Given below: defect formation energy, outward shift of the neighbours and maximum shift of a host atom of 12 germanium vacancies. All values were calculated with PBEsol, using GPAW.

| crystal | crystal structure | defect | defect formation energy (eV) | mean outward shift of neighbours (Å) | max. shift of a host atom (Å) |
|---|---|---|---|---|---|
| Si3Ge3N8 | P-6 | Ge vacancy, cell of 27 atoms | 9.49 | 0.03 | 0.188 |
| SiGe | Imm2 | Ge vacancy (next to 2 Ge and 2 Si), cell of 29 atoms | 3.21 | −0.35 | 0.506 |
| Si3Ge2 | Imm2 | Ge vacancy (next to 4 Ge), cell of 29 atoms | 2.70 | −0.36 | 0.411 |
| Pt2Ge | P-62m | Ge vacancy (site 1 of 2), cell of 26 atoms | 2.68 | −0.10 | 0.566 |
| Mg8SiGe3 | Pm-3m | Ge vacancy, cell of 23 atoms | 2.29 | −0.05 | 0.046 |
| SiGe3 | P2_1/m | Ge vacancy (site 3 of 3), cell of 31 atoms | 2.16 | −0.43 | 0.450 |
| W2MoSi3Ge3 | Cm | Ge vacancy (next to 2 Ge, 2 Mo, 3 Si and 3 W), cell of 26 atoms | 2.08 | −0.05 | 0.224 |
| SiGe2C | P-4m2 | Ge vacancy, cell of 31 atoms | 1.51 | −0.15 | 0.583 |
| SiGe2Sn | R3m | Ge vacancy (next to 3 Si and 1 Sn), cell of 27 atoms | 1.41 | −0.51 | 2.178 |
| GeP3 | R-3m | Ge vacancy, cell of 31 atoms | 1.29 | 0.07 | 0.096 |
| Ge | Ia-3 | Ge vacancy, cell of 31 atoms | 1.04 | −0.44 | 1.188 |
| Ge5C | I-4m2 | Ge vacancy (site 1 of 3), cell of 29 atoms | 0.32 | −0.45 | 0.526 |

The outward shift of the neighbours tends to be smaller where the maximum shift of a host atom is larger. The Ge vacancy in Pt2Ge and the Ge vacancy in Si3Ge2 go against this. The Ge vacancy in Pt2Ge has the larger maximum shift of a host atom (0.566 Å against 0.411 Å), yet its outward shift of the neighbours is larger: −0.10 Å against −0.36 Å. The Ge vacancy in GeP3 has the largest outward shift of the neighbours in the table, 0.07 Å, and the Ge vacancy in SiGe2Sn the smallest, −0.51 Å.